Crystals of space group P-6c2: calculated lattice parameter a and band gap on the k-point mesh

For this numerical experiment the lattice parameter a and band gap on the k-point mesh of 13 crystals of space group P-6c2 were calculated with PBE+U, using VASP, and the results are collected in the following table. Gaps under 0.1 eV are given as zero. Unlike the other columns, the mean atomic mass was not calculated but derived from the formula of each crystal.

```
crystal    a (Å)  gap on the k-point mesh (eV)  mean atomic mass (u)
NaZn3FeF9   6.21                          1.61                 31.85
NaMnBe3F9   6.51                          4.95                 19.71
KBe3NiF9    6.64                          6.38                 21.13
KMnP3O9     6.80                          4.34                 23.64
RbVSi3O9    6.82                          1.64                 26.05
BaCr4O9     6.92                          0.00                 34.95
CsMnBe3F9   7.00                          5.11                 27.56
TaCr3TlO9   7.21                          1.27                 48.95
RbZn3FeF9   7.37                          1.94                 36.32
RbVSn3O9    7.48                          1.60                 45.47
RbCaV3O9    7.50                          2.96                 30.17
CsZn3CoF9   7.53                          2.71                 39.93
CsZn3FeF9   7.56                          1.95                 39.71
```

The calculated lattice parameter a reaches its largest value for CsZn3FeF9, namely 7.56 Å, and its smallest for NaZn3FeF9, namely 6.21 Å. On the whole, the mean atomic mass is higher where the lattice parameter a is larger, even if not every pair of crystals follows this pattern. An exception to the trend appears when KMnP3O9 is compared with NaZn3FeF9. The lattice parameter a of KMnP3O9, 6.80 Å, is larger than that of NaZn3FeF9, 6.21 Å, and still its mean atomic mass is lower, 23.64 u against 31.85 u. A second departure from this tendency appears for RbCaV3O9 and TaCr3TlO9: although RbCaV3O9 has the larger lattice parameter a (7.50 Å against 7.21 Å), its mean atomic mass of 30.17 u is lower than the 48.95 u found for TaCr3TlO9. The comparison of RbVSn3O9 with RbCaV3O9 shows that a similar lattice parameter a (7.48 Å and 7.50 Å) can go along with a distinctly different mean atomic mass (45.47 u and 30.17 u). Calculations of this kind do not show whether all of these crystals can actually be made, and some of them exist only on paper.